Magnesium-doped crystals: substitution energy and maximum gap near the Fermi level

For this exercise I calculated the substitution energy and maximum gap near the Fermi level of 11 magnesium-doped crystals with PBE, running VASP 6.6.1, and collected the results in the table below.

```
crystal     crystal structure                                                             defect  substitution energy (eV)  max. gap near the Fermi level (eV)
Li2NbCo3O8               R-3m                                         Mg-doped, cell of 28 atoms                      -3.0                               0.607
Ca2SiCO6                  R32                                         Mg-doped, cell of 40 atoms                       1.5                               3.731
ZnGeO3                    R-3                                         Mg-doped, cell of 40 atoms                      -3.0                               2.250
LuY2ScO6                 P3m1                                         Mg-doped, cell of 40 atoms                       4.7                               3.819
GaInP2                  P-4m2                                         Mg-doped, cell of 32 atoms                       0.1                               0.866
Li2BrCl                P4/mmm                                         Mg-doped, cell of 32 atoms                       2.7                               4.229
Na2BiSbO6                  R3                                         Mg-doped, cell of 40 atoms                      -1.4                               1.912
LiC                      Immm  Mg-doped, −1% biaxial strain in the (001) plane, cell of 64 atoms                       1.2                               3.126
Li2TaNbO6                  R3                                         Mg-doped, cell of 40 atoms                       0.2                               3.264
TiFeO3                    R3c                                         Mg-doped, cell of 40 atoms                      -3.7                               0.767
Zn2Cd3HgS6                 Cm                                         Mg-doped, cell of 36 atoms                      -1.6                               0.984
```

The largest maximum gap near the Fermi level in the table belongs to Mg-doped Li2BrCl (4.229 eV), the smallest to Mg-doped Li2NbCo3O8 (0.607 eV). A larger maximum gap near the Fermi level tends to come with a higher substitution energy here, although the pattern is not strict. Among the exceptions I count Mg-doped ZnGeO3 and Mg-doped GaInP2. Here the crystal with the larger maximum gap near the Fermi level, Mg-doped ZnGeO3 (2.250 eV against 0.866 eV), has the lower substitution energy (-3.0 eV against 0.1 eV).

The defect energies are for neutral defects, with atoms exchanged with the pure elements.